# The gap between filled and empty levels and maximum atomic spin moment of antimony-doped crystals

For 12 antimony-doped crystals, the gap between filled and empty levels and maximum atomic spin moment were computed with PBEsol in CP2K 2026.2, and the results appear in the table. The structures used here had first been relaxed with r2SCAN.

| crystal | crystal structure | defect | gap between filled and empty levels (eV) | max. spin moment of an atom (μB) |
|---|---|---|---|---|
| KAlSiO4 | P6_3 | Sb-doped, cell of 42 atoms | 0.641 | 0.5 |
| Al2SiGeO7 | Cm | Sb-doped, cell of 44 atoms | 0.624 | 0.6 |
| Sr4SnO6 | R-3c | Sb-doped, cell of 44 atoms | 0.000 | 0.4 |
| Mg2SiSnO6 | R3 | Sb-doped, cell of 40 atoms | 0.000 | 0.4 |
| AlN | zinc blende | Sb-doped, cell of 54 atoms | 0.000 | 0.0 |
| Hf3SiO8 | Immm | Sb-doped, cell of 48 atoms | 0.032 | 0.5 |
| SrGa2Te2Se2 | Cccm | Sb-doped, cell of 28 atoms | 0.249 | 0.7 |
| Ba2ZnGe2O7 | P-42_1m | Sb-doped, cell of 24 atoms | 0.393 | 0.4 |
| MgCN2 | R-3m | Sb-doped, cell of 64 atoms | 0.522 | 0.9 |
| Mg2SiO4 | spinel | Sb-doped, cell of 56 atoms | 0.537 | 0.8 |
| Zr2HfTiO8 | I-4 | Sb-doped, cell of 48 atoms | 0.114 | 0.5 |
| Si3GeSn2N8 | Pm | Sb-doped, cell of 28 atoms | 0.000 | 0.4 |

Averaged over the 3 crystals that contain tin, the gap between filled and empty levels came to 0.000 eV. For the others it was 0.346 eV. Broadly, the crystals with the larger gaps between filled and empty levels were also those with the larger maximum atomic spin moments. Not every pair followed this tendency. Sb-doped KAlSiO4 had the larger gap between filled and empty levels (0.641 eV against 0.249 eV for Sb-doped SrGa2Te2Se2), yet its maximum atomic spin moment was smaller: 0.5 μB against 0.7 μB.